## Crystals that contain zirconium, volume per atom and density

Below are the volume per atom and density for 7 crystals that contain zirconium. I computed every value with PBE+D3(BJ) in VASP 6.6.1.

| crystal | volume per atom (Å³) | density (g/cm³) |
|---|---|---|
| ZrSiTe (P4/nmm) | 20.74 | 6.59 |
| ZrO2 (fluorite) | 10.98 | 6.21 |
| ZrHSe2 (P-3m1) | 17.23 | 6.03 |
| ZrSe3 (P2_1/m) | 23.03 | 5.92 |
| ZrB (rock salt) | 14.36 | 5.90 |
| Zr4HSe8 (P-3m1) | 21.78 | 5.85 |
| ZrB (P4/mmm) | 16.62 | 5.10 |

ZrSe3 has the largest volume per atom in the table (23.03 Å³), and ZrO2 has the smallest volume per atom (10.98 Å³). I find no clear relation between the volume per atom and the density in this table.

Density is the mean atomic mass divided by the volume per atom. With mass in u and volume in Å³, I multiply by 1.6605 to get g/cm³. Mean volume per atom: 20.68 Å³ over the 3 crystals that contain selenium, 15.68 Å³ over all others.